The table below lists the volume per atom, formation energy and density of 17 crystals that contain fluorine, as they were calculated with SevenNet-l3i5 in SevenNet 0.13.0. The column with the mean atomic mass did not come from the calculations but from the formulas.

\begin{tabular}{lrrrrr}
\hline
crystal & structure & volume per atom (Å³) & formation energy (eV/atom) & density (g/cm³) & mean atomic mass (u) \\
\hline
BiF3 & Fm-3m & 11.95 & -2.226 & 9.2 & 66 \\
RbCOF3 & P2\_1/c & 16.70 & -2.045 & 2.8 & 28 \\
K2TiAgF6 & Fm-3m & 17.13 & -2.737 & 3.4 & 35 \\
Zn2PF & P-6m2 & 17.35 & -0.847 & 4.3 & 45 \\
SrZnAsF & P4/nmm & 19.72 & -1.917 & 5.2 & 62 \\
NaLi2F3 & P2/m & 10.13 & -2.850 & 2.6 & 16 \\
AlCuF4 & Cmmm & 12.51 & -2.620 & 3.7 & 28 \\
K2CuF4 & C2/m & 15.70 & -2.279 & 3.3 & 31 \\
K2OsBrF5 & I4mm & 20.36 & -2.074 & 4.0 & 49 \\
ZnBe2F6 & C222 & 15.41 & -2.956 & 2.4 & 22 \\
Tl12Br8NF & P4/m & 35.11 & -0.765 & 6.7 & 142 \\
Sr2OF2 & Cmmm & 17.67 & -3.210 & 4.3 & 46 \\
SrHF & half-Heusler & 16.37 & -2.258 & 3.6 & 36 \\
Sr2Ti2Bi2OF2 & I4/mmm & 20.80 & -2.149 & 6.6 & 83 \\
CaMgF4 & Cmmm & 13.79 & -3.724 & 2.8 & 23 \\
Mg3CdF8 & C2/m & 12.42 & -3.223 & 3.8 & 28 \\
TaNbO4F2 & Pmma & 15.72 & -2.765 & 5.0 & 47 \\
\hline
\end{tabular}

Of all the crystals listed, Tl12Br8NF had the largest volume per atom and NaLi2F3 the smallest. Where the volume per atom was larger, the mean atomic mass was mostly higher too. An exception was found in RbCOF3 and BiF3. Although the volume per atom was larger for RbCOF3 (16.70 Å³) than for BiF3 (11.95 Å³), the mean atomic mass of RbCOF3 was lower: 28 u against 66 u.